Crystals of three elements: volume per atom and bulk modulus

All volume per atom and bulk modulus values in the following table come from PBEsol calculations in the unnamed plane-wave code. The table covers 13 crystals of three elements.

```
crystal            volume per atom (Å³)  bulk modulus (GPa)
Ga7InSb8 (F-43m)                  29.34               49.51
NaLi3I4 (Pm-3m)                   27.71               20.89
SrSi2Sn2 (P-3m1)                  25.94               44.97
LiLaIn6 (P4/mmm)                  24.17               49.75
LaPbO (P4/nmm)                    23.50               61.71
MoTeS (F-43m)                     21.73               62.21
Mg4Bi2O (I4/mmm)                  20.23               57.43
Ag2PtIr (P4/mmm)                  15.51              203.74
ThGeO4 (I4_1/amd)                 14.25              166.16
CuIrW2 (Pmm2)                     14.19              307.97
ZrHfN2 (P4/nmm)                   11.60              276.36
Sc5GaN6 (C2/m)                    10.89              212.80
B4PN3 (P-43m)                      7.27              288.56
```

In most cases, the crystals whose bulk modulus is higher are those whose volume per atom is smaller. Among the exceptions I count CuIrW2 and Sc5GaN6. Here the crystal with the higher bulk modulus, CuIrW2 (307.97 GPa against 212.80 GPa), has the larger volume per atom (14.19 Å³ against 10.89 Å³).

The largest volume per atom in the table belongs to Ga7InSb8 (29.34 Å³), the smallest to B4PN3 (7.27 Å³). Averaged over the 3 crystals that contain nitrogen, the volume per atom is 9.92 Å³, against 21.66 Å³ for the rest.